**Computed ionisation energy, band gap and electron affinity of selected films that contain oxygen**

This table collects calculated ionisation energy, band gap and electron affinity for 14 films that contain oxygen. All values come from PBEsol calculations carried out in SIESTA. Structural relaxation had been carried out earlier with LDA.

```
crystal,crystal structure,film,ionisation energy (eV),band gap (eV),electron affinity (eV)
Au4S3O3(100),C2,12.9 Å,5.79,0.21,5.6
TiO2(110),P4_2/mnm,9.7 Å,7.28,1.42,5.9
TaNbO5(100),Pmn2_1,7.6 Å,6.25,2.27,4.0
ScInO3(11-20),R-3,10.7 Å,6.41,2.38,4.0
NaNbO3(11-20),R3c,10.8 Å,6.35,2.52,3.8
LiNbO3(11-20),R3c,7.6 Å,7.01,2.62,4.4
Al2O3(001),C2/m,10.9 Å,6.68,2.89,3.8
KScO2(11-20),R-3m,7.9 Å,3.47,3.11,0.4
LaYSc2O6(010),Cm,5.1 Å,3.97,3.14,0.8
MgSiO3(001),Pnma,7.1 Å,6.68,3.43,3.2
LaTaO4(001),P2_1/c,11.4 Å,5.53,3.84,1.7
ZrSiO4(110),I4_1/amd,4.6 Å,7.68,3.98,3.7
YTaO4(010),P2/c,16.1 Å,7.44,4.17,3.3
HfSiO4(110),I4_1/amd,9.2 Å,7.78,4.56,3.2
```

The band gap is largest for HfSiO4(110) and smallest for Au4S3O3(100), the two values being 4.56 eV and 0.21 eV. There is a general tendency for the electron affinity to be smaller in crystals with a larger band gap. One exception is YTaO4(010): its band gap of 4.17 eV is larger than the 3.11 eV of KScO2(11-20), but its electron affinity, 3.3 eV, is larger than that of KScO2(11-20), 0.4 eV. A mean band gap of 3.99 eV is found for the 3 crystals that contain silicon, and one of 2.60 eV for the remainder.